## Point defects in crystals that contain selenium, maximum atomic spin moment and density of states near the Fermi level from calculation

We report calculated maximum atomic spin moment and density of states near the Fermi level for 8 point defects in crystals that contain selenium. Calculations used r2SCAN+rVV10 in VASP.

| crystal | crystal structure | defect | max. spin moment of an atom (μB) | DOS within 0.4 eV of the Fermi level (states/eV per atom) |
|---|---|---|---|---|
| TiSe2 | CdI2 type | Mn-doped, cell of 27 atoms | 3.278 | 0.299 |
| NbMoSe3S | P3m1 | Fe-doped, cell of 36 atoms | 2.171 | 0.473 |
| PtSe2 | CdI2 type | Fe-doped, cell of 27 atoms | 1.240 | 0.212 |
| NiTeSe | P3m1 | Fe-doped, cell of 27 atoms | 2.654 | 0.484 |
| Pt2Se3S | P3m1 | Fe-doped, cell of 24 atoms | 1.334 | 0.208 |
| VCrP2Se8 | C2 | Cr-on-P antisite, cell of 36 atoms | 3.115 | 0.205 |
| TiMnSe3 | Cm | Ti vacancy, cell of 29 atoms | 4.083 | 0.357 |
| V2Mo2Te7Se | P3m1 | Mo vacancy (site 1 of 2), cell of 35 atoms | 1.277 | 0.418 |

Within this table, density of states near the Fermi level does not follow maximum atomic spin moment in any evident way. The Ti vacancy in TiMnSe3 has the largest maximum atomic spin moment in the table (4.083 μB), and Fe-doped PtSe2 has the smallest maximum atomic spin moment (1.240 μB).